# Results for minimum optical phonon frequency and density of crystals of space group P3m1

Calculated values of the minimum optical phonon frequency and density are given below for 12 crystals of space group P3m1. They were obtained with PBE+D3(BJ), using VASP 6.6.1. The mean atomic mass given in the table is not a result of the calculations but follows directly from the formula.

| crystal | min. optical phonon at Γ (cm⁻¹) | density (g/cm³) | mean atomic mass (u) |
|---|---|---|---|
| In2Se2S | -69.35 | 5.7 | 83.93 |
| Sb2Te2ICl | 22.76 | 5.6 | 110.18 |
| ZrHfSe3S | 27.21 | 6.3 | 89.78 |
| ZnCdTe2 | 27.24 | 5.7 | 108.25 |
| WMoTe2Se2 | 29.65 | 8.7 | 115.49 |
| In2SbAs | 31.11 | 5.6 | 106.58 |
| Mo2TeSe2S | 31.50 | 7.0 | 84.92 |
| SnPI | 37.07 | 5.5 | 92.19 |
| ScInO3 | 84.09 | 5.3 | 41.55 |
| BaAlGeH | 110.99 | 4.7 | 59.49 |
| GdAlO3 | 126.61 | 6.3 | 46.45 |
| SiSeS | 177.56 | 4.0 | 46.37 |

The mean atomic mass tends to be lower where the minimum optical phonon frequency is higher. An exception is provided by WMoTe2Se2 and In2Se2S. The minimum optical phonon frequency is higher for WMoTe2Se2, at 29.65 cm⁻¹ compared with -69.35 cm⁻¹, yet the mean atomic mass of WMoTe2Se2 is higher, at 115.49 u compared with 83.93 u. The highest minimum optical phonon frequency in the table is found for SiSeS (177.56 cm⁻¹), and the lowest minimum optical phonon frequency for In2Se2S (-69.35 cm⁻¹). A negative entry in the table of phonon frequencies is to be read as an imaginary frequency. Where one occurs, the structure is not stable in this form.